Electron affinity, ionisation energy and minimum direct gap in films with (110) faces, computed values

Below are 8 films with (110) faces. We calculated their electron affinity, ionisation energy and minimum direct gap with PBE+D3(BJ), using GPAW. The structures used here come from an earlier relaxation with LDA, which is another method.

| crystal | crystal structure | film | electron affinity (eV) | ionisation energy (eV) | minimum direct gap (eV) |
|---|---|---|---|---|---|
| BeSe(110) | zinc blende | 3.6 Å | 1.221 | 6.085 | 4.9 |
| MgO(110) | – | 8 Å, Mg at the surface | 2.601 | 5.439 | 3.1 |
| Si2N2O(110) | Cmc2_1 | 4.7 Å | 3.057 | 6.551 | 3.7 |
| SiO2(110) | rutile | 11.8 Å | 3.888 | 7.796 | 3.9 |
| GaSb(110) | zinc blende | 12.8 Å | 3.976 | 4.459 | 0.8 |
| SiS2(110) | I-42d | 13.3 Å | 4.311 | 6.670 | 2.4 |
| Mg3Cd2O5(110) | – | 8 Å, Cd at the surface | 4.336 | 5.255 | 1.0 |
| ZnSnP2(110) | I-42d | 7.9 Å | 4.465 | 5.118 | 1.1 |

The minimum direct gap spans from 0.8 eV for GaSb(110) to 4.9 eV for BeSe(110). Compare the electron affinity and minimum direct gap columns. Mostly, where the electron affinity is larger, the minimum direct gap is smaller.

Not all crystals follow it. SiO2(110) has a larger electron affinity than MgO(110), 3.888 eV versus 2.601 eV. Its minimum direct gap, however, is larger: 3.9 eV versus 3.1 eV. There is a further exception. ZnSnP2(110) has a larger electron affinity than GaSb(110), 4.465 eV against 3.976 eV. Its minimum direct gap, however, is larger. The values are 1.1 eV for ZnSnP2(110) and 0.8 eV for GaSb(110).